Crystals that contain tin, with calculated mean nearest-neighbour distance, Debye temperature and elastic constant C13

For 13 crystals that contain tin, the mean nearest-neighbour distance, Debye temperature and elastic constant C13 were calculated with PBEsol in VASP 6.6.1 and collected in the table below.

```
crystal     structure  mean nearest-neighbour distance (Å)  elastic Debye temperature (K)  C13 (GPa)
SiSn3O8           R-3                                 1.91                            627      117.5
Si5SnN8          R-3m                                 1.84                           1040      101.5
SrSn2PbO6      P4/mmm                                 2.20                            474       89.7
CoAg2Sn2        P-6m2                                 2.64                            284       70.8
ZnBeGeSnP4        I-4                                 2.27                            427       56.8
Si5GeSn2        P-42m                                 2.44                            392       50.0
Si3Ge5Sn2       I-4m2                                 2.46                            345       46.3
GeSn3Se4          R3m                                 2.79                            228       38.0
Si2Sn            P3m1                                 2.47                            366       34.9
Ge2SnTe3         P3m1                                 2.91                            237       26.5
Sn4PbSe5       I4/mmm                                 2.97                            238       11.5
SnPb4Se5       I4/mmm                                 3.01                            212       11.3
Sn4PbTe4Se     I4/mmm                                 3.08                            212        5.4
```

SiSn3O8 showed the highest elastic constant C13 in the table (117.5 GPa), while the lowest elastic constant C13, 5.4 GPa, was found for Sn4PbTe4Se. Crystals with a larger mean nearest-neighbour distance tended to have a lower elastic constant C13. Not every crystal followed this tendency. CoAg2Sn2, with a mean nearest-neighbour distance of 2.64 Å, had a larger mean nearest-neighbour distance than Si5GeSn2 (2.44 Å), yet its elastic constant C13 of 70.8 GPa was higher than the 50.0 GPa of Si5GeSn2. The 4 crystals that contain selenium had a mean elastic constant C13 of 16.6 GPa, the others a mean of 66.0 GPa.